**Crystals that contain nitrogen: elastic constant C11 and longitudinal speed of sound**

The following table collects calculated elastic constant C11 and longitudinal speed of sound for 10 crystals that contain nitrogen. We obtain them with MACE-MPA-0+D3(BJ) in MACE 0.3.16.

```
crystal        structure  C11 (GPa)  longitudinal speed of sound (km/s)
SrLi4N2         I4_1/amd     135.88                               6.131
AlGaPN              P3m1     141.26                               6.197
Al4As2PN             I-4     144.95                               6.837
BaSr2Si6N2O12        P-3     158.80                               5.597
Mg2SiGeN4            I-4     255.97                               8.672
ScAlB2N4           P-42m     297.88                              10.007
Sr2SiGeN4            I-4     303.70                               6.784
Y2Sc4InN7           I4mm     380.18                               8.231
Sc4AlN5             R-3m     450.67                              10.098
SiC5N8              R-3m     662.07                              11.869
```

Crystals with a higher longitudinal speed of sound mostly have a higher elastic constant C11 as well. The tendency does not hold for AlGaPN and BaSr2Si6N2O12. Although AlGaPN has a higher longitudinal speed of sound (6.197 km/s against 5.597 km/s), its elastic constant C11 is lower than that of BaSr2Si6N2O12 (141.26 GPa against 158.80 GPa). The comparison of Mg2SiGeN4 with Sr2SiGeN4 shows the same kind of departure. With 8.672 km/s against 6.784 km/s, Mg2SiGeN4 has the higher longitudinal speed of sound, but its elastic constant C11 of 255.97 GPa is lower than that of Sr2SiGeN4, which is 303.70 GPa. On average, the longitudinal speed of sound is 6.171 km/s for the 3 crystals that contain strontium and 8.844 km/s for the rest.